This entry collects 9 point defects in crystals that contain tellurium. For each one, the maximum shift of a host atom and defect formation energy were calculated with SevenNet-0, and the runs were done in SevenNet.

| crystal | crystal structure | defect | max. shift of a host atom (Å) | defect formation energy (eV) |
|---|---|---|---|---|
| ScSbTe2Se | – | Te-on-Se antisite, sheet, cell of 35 atoms | 0.0 | 0.1 |
| MgPb3Te2Se2 | R-3m | Pb-on-Se antisite, cell of 32 atoms | 0.2 | 2.0 |
| HfTiTe4 | – | Hf vacancy, sheet, cell of 35 atoms | 0.2 | 2.9 |
| SnBiSbTe4 | – | Sn vacancy, sheet, cell of 27 atoms | 0.3 | 0.7 |
| GeSb2Te4 | – | Te-on-Sb antisite (site 2 of 2), sheet, cell of 28 atoms | 0.4 | 0.4 |
| Rb4TeS | R-3m | Rb vacancy (4-fold site), cell of 23 atoms | 0.4 | 1.9 |
| ZnHgTeSe | Pmm2 | Se vacancy, +0.5% biaxial strain in the (100) plane, cell of 31 atoms | 0.8 | 1.6 |
| ZnCdTe2 | P3m1 | Te interstitial, cell of 37 atoms | 1.5 | 1.0 |
| MgHgTeSe | P3m1 | Se vacancy, cell of 35 atoms | 1.7 | 1.7 |

At 1.7 Å, the Se vacancy in MgHgTeSe tops the table in maximum shift of a host atom, while the Te-on-Se antisite in ScSbTe2Se sits at the bottom with 0.0 Å. The defect formation energy does not appear to depend in any clear way on the maximum shift of a host atom for these crystals.

Only neutral defects are considered, and the energies assume atoms are exchanged with the pure elements.